Volume per atom and formation energy of crystals of space group Pm

The table below lists the volume per atom and formation energy of 15 crystals of space group Pm, calculated with MACE-MPA-0 in MACE 0.3.16. Unlike the other columns, the mean atomic mass was not calculated but taken from the formula.

| crystal | mean atomic mass (u) | volume per atom (Å³) | formation energy (eV/atom) |
|---|---|---|---|
| Al2In2BiSbP2 | 85 | 28.0 | -0.10 |
| Al7BSb4As4 | 62 | 25.3 | -0.12 |
| Si5GeSn2 | 56 | 24.1 | 0.09 |
| Ga10SbAsP8 | 57 | 21.9 | -0.37 |
| NiCuAg4Sn2 | 99 | 17.5 | 0.04 |
| ZrPd3Si2Ge2 | 76 | 16.7 | -0.44 |
| HfPt7Si8 | 111 | 15.7 | -0.64 |
| PtIrSiGe | 122 | 15.6 | -0.55 |
| BaZr2PbO6 | 62 | 15.4 | -2.99 |
| ZnCdGe2O4 | 48 | 15.0 | -1.21 |
| Nb3Ir4WSi4 | 112 | 14.7 | -0.75 |
| Ti5NiPd2Si8 | 46 | 14.5 | -0.53 |
| Ni3PdGe4 | 72 | 14.4 | -0.33 |
| Ti2V2CN | 37 | 11.8 | -0.88 |
| ZrHf2TiO8 | 52 | 11.6 | -3.49 |

Of all the crystals here, Al2In2BiSbP2 has the largest volume per atom (28.0 Å³), while ZrHf2TiO8 has the smallest (11.6 Å³). Looking down the columns, the crystals with the larger volume per atom usually also have the higher formation energy. Compare HfPt7Si8 and Ni3PdGe4: the volume per atom is larger for HfPt7Si8 (15.7 Å³, against 14.4 Å³), but the formation energy is lower (-0.64 eV/atom, against -0.33 eV/atom). BaZr2PbO6 and Ti5NiPd2Si8 go against the tendency as well: BaZr2PbO6 has the larger volume per atom (15.4 Å³ against 14.5 Å³), yet its formation energy of -2.99 eV/atom is lower than the -0.53 eV/atom of Ti5NiPd2Si8. For the 3 crystals that contain antimony, the average volume per atom is 25.1 Å³. For all the others it is 15.6 Å³. Compare PtIrSiGe and BaZr2PbO6. Their volumes per atom are 15.6 Å³ and 15.4 Å³, nearly equal, but their formation energies are -0.55 eV/atom and -2.99 eV/atom.